The table below lists maximum atomic spin moment and density of states near the Fermi level for 16 films that contain cobalt, all calculated with LDA in VASP.

```
crystal           crystal structure                     film  max. spin moment of an atom (μB)  DOS within 0.2 eV of the Fermi level (states/eV per atom)
TiFeCoRe(110)                  P4mm                    8.3 Å                             0.857                                                      1.390
Fe3CoNiPt(11-20)               P3m1                    6.0 Å                             2.724                                                      1.065
Li3AlFeCoO6(010)                  –   8 Å, Fe at the surface                             3.166                                                      0.403
Fe2CoNi(110)                 P4/mmm                    6.0 Å                             2.701                                                      1.040
FeCo(110)                         –  12 Å, Fe at the surface                             2.695                                                      0.845
TiFe2Co3(110)                     –  12 Å, Ti at the surface                             2.531                                                      1.063
FeCoNi(010)                    Imm2                    5.2 Å                             2.658                                                      1.394
Co2Pt3Ir(11-20)                   –   8 Å, Ir at the surface                             1.717                                                      1.524
Co2Ni2Pd(110)                  I4mm                    5.3 Å                             1.850                                                      1.477
Co3Cu2(001)                    Immm                    6.1 Å                             1.668                                                      1.423
Co3Pd4(100)                    C2/m                   10.5 Å                             1.904                                                      1.228
AlFe2Co3(110)                     –  12 Å, Al at the surface                             2.552                                                      0.809
CoPd(10-10)                   P-3m1                    4.5 Å                             1.829                                                      1.278
CoRh(100)                      Pmmn                    9.1 Å                             1.712                                                      1.732
CoPt(11-20)                    R-3m                    9.3 Å                             1.933                                                      1.302
FeCo2Pt3(11-20)                   –   8 Å, Fe at the surface                             2.989                                                      1.263
```

On the whole, a crystal with a larger maximum atomic spin moment usually has a lower density of states near the Fermi level. The tendency does not hold for FeCo2Pt3(11-20) compared with AlFe2Co3(110). Although the maximum atomic spin moment of FeCo2Pt3(11-20) is larger, at 2.989 μB against 2.552 μB, its density of states near the Fermi level of 1.263 states/eV per atom is higher than the 0.809 states/eV per atom of AlFe2Co3(110).

A further counterexample: FeCoNi(010) has a larger maximum atomic spin moment than Co3Pd4(100), 2.658 μB compared with 1.904 μB, and still its density of states near the Fermi level (1.394 states/eV per atom) is higher than that of Co3Pd4(100) (1.228 states/eV per atom). FeCo(110) and FeCoNi(010) have nearly the same maximum atomic spin moment (2.695 μB and 2.658 μB), but clearly different densities of states near the Fermi level: 0.845 states/eV per atom against 1.394 states/eV per atom. Taking the 9 crystals that contain iron on their own gives a mean density of states near the Fermi level of 1.030 states/eV per atom, against 1.423 states/eV per atom for the others. The highest density of states near the Fermi level in the table belongs to CoRh(100) (1.732 states/eV per atom), the lowest to Li3AlFeCoO6(010) (0.403 states/eV per atom).